# Gap between filled and empty levels and defect formation energy of magnesium interstitials

This table gives gap between filled and empty levels and defect formation energy for 11 magnesium interstitials. They were computed in VASP 6.6.1 at the r2SCAN level.

```
crystal     crystal structure                             defect  gap between filled and empty levels (eV)  defect formation energy (eV)
MgSe2O5                  Pbcn  Mg interstitial, cell of 33 atoms                                      3.02                          -1.8
MgMnCr4Se8              F-43m  Mg interstitial, cell of 29 atoms                                      0.00                           0.1
MgZnCd4Se6                 Cm  Mg interstitial, cell of 37 atoms                                      0.87                           0.5
MgTiO3                   C2/m  Mg interstitial, cell of 31 atoms                                      0.06                           1.5
Mg2Cd3Te5                 R3m  Mg interstitial, cell of 31 atoms                                      0.71                           1.6
MgPbTeSe                  R3m  Mg interstitial, cell of 29 atoms                                      0.00                           1.7
SrMg2Bi2                P-3m1  Mg interstitial, cell of 31 atoms                                      0.00                           1.8
MgZnO2                 Pmc2_1  Mg interstitial, cell of 33 atoms                                      1.91                           1.8
MgZn2Se3                 P3m1  Mg interstitial, cell of 25 atoms                                      0.31                           1.9
Ba2MgP2                  Ibam  Mg interstitial, cell of 31 atoms                                      0.00                           1.9
MgS                    P6_3mc  Mg interstitial, cell of 65 atoms                                      0.42                           7.1
```

Sorting the crystals by defect formation energy reveals no clear pattern in the gap between filled and empty levels. Of the crystals, 3 contain oxygen. Their mean gap between filled and empty levels is 1.66 eV, compared with 0.29 eV for the remainder. The defects are in the neutral charge state, and their energies are given for exchange of atoms with the pure elements.